I run SevenNet-0+D3(BJ) calculations in SevenNet 0.13.0 for 12 crystals that contain magnesium, and the table shows the resulting density, shear modulus and maximum zone-centre phonon frequency without LO shift. Unlike the other columns, the mean atomic mass follows directly from the formula.

```
crystal	structure	mean atomic mass (u)	density (g/cm³)	shear modulus (GPa)	max. phonon at Γ, no LO shift (cm⁻¹)
MgTiO3	R3c	24.0	3.878	71.2	766
Mg4ZnCdO6	P-3m1	30.9	5.093	74.5	605
MgAlInO4	Imma	32.9	4.829	66.1	642
MgNb2O6	P2_12_12	34.0	4.888	52.1	838
MgZnCl4	C2/m	38.6	2.921	11.7	277
MgZnCl4	P2/m	38.6	2.918	11.3	280
MgGa4CdO8	F-43m	38.8	5.764	55.9	741
Mg2CdSnO4	Pm	43.0	5.599	39.1	597
Mg4Hf2SiSnN8	P1	44.6	5.684	56.9	791
MgSn5O6	P4mm	59.5	5.651	11.8	590
Mg2HgSeS2	Imm2	65.4	4.422	14.9	327
MgPbO2	P4mm	65.9	6.447	17.2	542
```

Crystals with a higher maximum zone-centre phonon frequency without LO shift mostly have a higher shear modulus as well, though not without exception. MgNb2O6 and Mg4ZnCdO6 go against this: MgNb2O6 has the higher maximum zone-centre phonon frequency without LO shift (838 cm⁻¹ against 605 cm⁻¹), yet its shear modulus is lower, 52.1 GPa against 74.5 GPa. The maximum zone-centre phonon frequency without LO shift hardly separates Mg2CdSnO4 (597 cm⁻¹) from MgSn5O6 (590 cm⁻¹), while the shear modulus does: 39.1 GPa for Mg2CdSnO4, 11.8 GPa for MgSn5O6.